## Crystals that contain nickel: Fermi velocity and density of states near the Fermi level

We report here the Fermi velocity and density of states near the Fermi level of 19 crystals that contain nickel, as calculated at the PBEsol level in FLEUR MaX-R8.1. Structural relaxation had been performed separately, using PBE, before the properties were calculated. Unlike the other columns, the mean atomic mass is obtained from the formula rather than from the calculations.

```
crystal                mean Fermi velocity (×10⁵ m/s)  mean atomic mass (u)  DOS within 0.2 eV of the Fermi level (states/eV per atom)
NiAg2Ru (P4/mmm)                                  2.5                  93.9                                                      1.503
NiPtSi (half-Heusler)                             5.5                  94.0                                                      0.540
Al2NiAg (R3m)                                     5.3                  55.1                                                      0.496
GaFeNiPt (F-43m)                                  2.8                  94.8                                                      0.994
CrFe2Ni (P4mm)                                    3.1                  55.6                                                      0.889
NiAuSnBi (P3m1)                                   7.0                 145.8                                                      0.512
FeNi (C2/m)                                       3.0                  57.3                                                      0.868
NiCu3 (I4/mmm)                                    5.4                  62.3                                                      0.479
Ni3Pd (Cmmm)                                      2.7                  70.6                                                      1.532
AlNiAgRu (F-43m)                                  2.5                  73.7                                                      1.108
Al2Ni (Immm)                                      7.7                  37.6                                                      0.269
Al3Ni (Cu3Au type)                                7.0                  34.9                                                      0.485
CoNi2Pt (P4mm)                                    2.7                  92.8                                                      1.324
NiPtRu2 (P2/m)                                    3.0                 114.0                                                      1.527
NiPd (R-3m)                                       2.8                  82.6                                                      1.675
GaNi3 (Cu3Au type)                                2.1                  61.5                                                      1.062
NiPt3 (Cu3Au type)                                2.9                 161.0                                                      1.678
CoNiSn2 (Pmm2)                                    3.0                  88.8                                                      0.599
AlNi (R-3m)                                       6.2                  42.8                                                      0.409
```

Values of the density of states near the Fermi level range from 0.269 states/eV per atom for Al2Ni to 1.678 states/eV per atom for NiPt3. A higher Fermi velocity is, on the whole, accompanied by a lower density of states near the Fermi level. This tendency is not without exceptions. NiPt3 has a higher Fermi velocity than GaNi3 (2.9 ×10⁵ m/s against 2.1 ×10⁵ m/s), yet its density of states near the Fermi level is higher (1.678 states/eV per atom against 1.062 states/eV per atom). Another departure from the tendency concerns NiPd and AlNiAgRu, with Fermi velocity values of 2.8 ×10⁵ m/s and 2.5 ×10⁵ m/s and density of states near the Fermi level values of 1.675 states/eV per atom and 1.108 states/eV per atom, respectively, so that the higher Fermi velocity is here accompanied by the higher density of states near the Fermi level.